**Ionisation energy, minimum direct gap and electron affinity of films with (11-20) faces**

This table holds calculated ionisation energy, minimum direct gap and electron affinity for 10 films with (11-20) faces. The calculations used AM05 and were run in SIESTA 5.4.2. Relaxation of the structures was done earlier with PBE, not with the method used here.

```
crystal            crystal structure             film  ionisation energy (eV)  minimum direct gap (eV)  electron affinity (eV)
CsMgCl3(11-20)              P6_3/mmc            7.4 Å                   6.572                     5.37                   1.199
CdZnS2(11-20)                   P3m1            6.0 Å                   6.110                     2.48                   3.632
Cd4SeS3(11-20)                  P3m1            8.5 Å                   6.042                     1.94                   4.099
ZnCd2Te3(11-20)                 P3m1            4.6 Å                   5.448                     2.31                   3.135
Ga3B2SbAs4(11-20)                R3m            3.9 Å                   5.128                     1.42                   3.774
Ga3SbAs2(11-20)                 P3m1            4.2 Å                   5.006                     1.69                   3.592
Al4SbAs2P(11-20)                 R3m            8.2 Å                   4.977                     1.21                   4.038
Si2GeSn(11-20)                  P3m1  6.1 Å, H-capped                   4.916                     2.11                   3.026
Ga5SbAs4(11-20)                  R3m            6.2 Å                   4.826                     0.49                   4.482
Ga2InSbAs2(11-20)               P3m1           10.7 Å                   4.680                     0.76                   3.924
```

CsMgCl3(11-20) and Ga5SbAs4(11-20) mark the two ends of the minimum direct gap range. The value is 5.37 eV for CsMgCl3(11-20) and 0.49 eV for Ga5SbAs4(11-20). A higher ionisation energy tends to go with a larger minimum direct gap. This is a tendency, not a strict rule.

Ga3B2SbAs4(11-20) and Si2GeSn(11-20) go against this tendency. Ga3B2SbAs4(11-20) has the higher ionisation energy of the two (5.128 eV against 4.916 eV). Yet its minimum direct gap is smaller: 1.42 eV against 2.11 eV. Mean minimum direct gap: 1.11 eV for the 5 crystals that contain antimony, 2.84 eV for the rest.